**Effective hole mass, minimum direct gap and formation energy for a set of crystals of four elements**

Below are effective hole mass, minimum direct gap and formation energy for 12 crystals of four elements. These are calculated values, obtained with TM in VASP. The atomic mass column is taken from the formula. It was not calculated.

| crystal | structure | mean atomic mass (u) | hole mass (mₑ) | minimum direct gap (eV) | formation energy (eV/atom) |
|---|---|---|---|---|---|
| La2MgHfO6 | R-3 | 57.66 | 1.08 | 4.7 | -3.486 |
| La2MgTiO6 | R-3 | 44.60 | 1.07 | 3.4 | -3.420 |
| La2MgSiO6 | R-3 | 42.62 | 1.74 | 4.0 | -3.350 |
| Hf2SiSnO8 | Immm | 52.65 | 1.59 | 2.2 | -2.876 |
| SiGe2SnO8 | Immm | 35.00 | 1.35 | 2.1 | -2.004 |
| YSc2InN4 | Cmmm | 43.71 | 0.45 | 0.8 | -1.382 |
| MgZrInIr | F-43m | 105.64 | 0.58 | 1.4 | -0.513 |
| BeCd5Te4Se2 | P3m1 | 103.28 | 0.28 | 0.5 | -0.343 |
| MgZrTlIr | F-43m | 128.03 | 0.51 | 1.1 | -0.281 |
| Al2GaSb2P | Imm2 | 66.36 | 0.20 | 0.7 | -0.148 |
| InSiCN | P3m1 | 42.23 | 0.53 | 1.6 | -0.120 |
| SrTiGaIr | F-43m | 99.36 | 0.46 | 0.9 | -0.103 |

A larger minimum direct gap tends to go with a lower formation energy. This is a tendency, not a strict rule. InSiCN and YSc2InN4 go against this tendency. InSiCN has the larger minimum direct gap of the two (1.6 eV against 0.8 eV). Yet its formation energy is higher: -0.120 eV/atom against -1.382 eV/atom.

Another case is SrTiGaIr compared with BeCd5Te4Se2. SrTiGaIr has the larger minimum direct gap of the two, 0.9 eV, while BeCd5Te4Se2 has 0.5 eV. However, the formation energy of SrTiGaIr is -0.103 eV/atom, which is higher than the value for BeCd5Te4Se2, -0.343 eV/atom. SrTiGaIr has the highest formation energy in the table, at -0.103 eV/atom. La2MgHfO6 has the lowest, at -3.486 eV/atom.